For 20 crystals that contain magnesium, the longitudinal speed of sound, effective electron mass, bulk modulus and Poisson's ratio were calculated with PBEsol, using VASP, and are collected in the following table.

| crystal | structure | longitudinal speed of sound (km/s) | electron mass (mₑ) | bulk modulus (GPa) | Poisson's ratio |
|---|---|---|---|---|---|
| Li4Mg3ZnAs4 | P-43m | 5.5 | 0.314 | 51 | 0.2007 |
| MgSe | rock salt | 5.4 | 0.284 | 66 | 0.2228 |
| CaMg3Se4 | Pm-3m | 5.3 | 0.280 | 61 | 0.2298 |
| Ba2MgTeO6 | Fm-3m | 6.0 | 0.341 | 125 | 0.2367 |
| Mg5ZnSe6 | C2/m | 5.2 | 0.299 | 68 | 0.2403 |
| Mg4SiGeO8 | F-43m | 9.0 | 0.358 | 176 | 0.2428 |
| Mg6TeSeO12 | R-3 | 7.5 | 0.488 | 135 | 0.2657 |
| Ca2MgCd3Sb4 | Cm | 3.7 | 0.164 | 45 | 0.2799 |
| MgPbS2 | Pmmn | 4.4 | 0.265 | 65 | 0.2866 |
| Mg2Ga3InO8 | R-3m | 7.0 | 0.271 | 164 | 0.3082 |
| Mg2SiGeP4 | I-4 | 6.5 | 0.394 | 72 | 0.3117 |
| Mg3ZnSiGeO8 | P3m1 | 6.7 | 0.357 | 123 | 0.3358 |
| Mg2ZnCdTe4 | P-4m2 | 3.5 | 0.123 | 41 | 0.3427 |
| Mg2GaCuSe4 | I-42m | 4.4 | 0.120 | 58 | 0.3452 |
| Mg2ZnCdTe4 | P3m1 | 3.5 | 0.118 | 40 | 0.3482 |
| MgTiIn2N4 | P-6m2 | 6.2 | 0.807 | 152 | 0.3507 |
| MgCd2HgTe4 | I-4 | 3.1 | 0.063 | 40 | 0.3509 |
| Mg3ZnCd2Te6 | P31m | 3.5 | 0.110 | 40 | 0.3514 |
| MgCdHgS3 | P3m1 | 4.1 | 0.101 | 60 | 0.3705 |
| CaMg2CdTe4 | Cm | 3.2 | 0.176 | 33 | 0.4017 |

The effective electron mass and the longitudinal speed of sound broadly rise together: the crystals with a larger effective electron mass mostly have a higher longitudinal speed of sound. An exception is seen with CaMg2CdTe4 and MgCdHgS3: CaMg2CdTe4 has the larger effective electron mass (0.176 mₑ against 0.101 mₑ), yet its longitudinal speed of sound (3.2 km/s) is lower than that of MgCdHgS3 (4.1 km/s). A mean effective electron mass of 0.122 mₑ is found for the 7 crystals that contain cadmium, compared with 0.352 mₑ for the rest. The effective electron mass ranges from 0.063 mₑ for MgCd2HgTe4 to 0.807 mₑ for MgTiIn2N4.